Calculations with PW91 in GPAW gave the minimum direct gaps listed here. The table holds 12 crystals of three elements. These calculations start from structures relaxed with PBEsol. Mean atomic mass comes from the formula alone. No calculation is needed.

| crystal | structure | minimum direct gap (eV) | mean atomic mass (u) |
|---|---|---|---|
| Na2CO3 | C2/m | 4.20 | 18 |
| Si2N2O | Cmc2_1 | 5.11 | 20 |
| TiSiC2 | P3m1 | 1.06 | 25 |
| RbAlO2 | Fd-3m | 3.53 | 36 |
| BaCO3 | Pnma | 4.49 | 39 |
| MgZn2S3 | I-4m2 | 2.50 | 42 |
| Ga5InN6 | P31m | 1.50 | 46 |
| LuOF | R-3m | 3.64 | 70 |
| Li2CuI3 | P-3m1 | 1.71 | 76 |
| Zn2TeSe | R3m | 0.57 | 84 |
| Bi2SeO2 | I4/mmm | 1.49 | 106 |
| SnPb4Te5 | C2/m | 0.57 | 159 |

6 crystals here contain oxygen. Their mean minimum direct gap is 3.74 eV. For the others, it is 1.32 eV. Sort the crystals by mean atomic mass. The minimum direct gap then mostly falls along the list. So a higher mean atomic mass tends to go with a smaller minimum direct gap. Compare LuOF with TiSiC2. LuOF has the higher mean atomic mass: 70 u against 25 u. Its minimum direct gap is larger, though: 3.64 eV against 1.06 eV.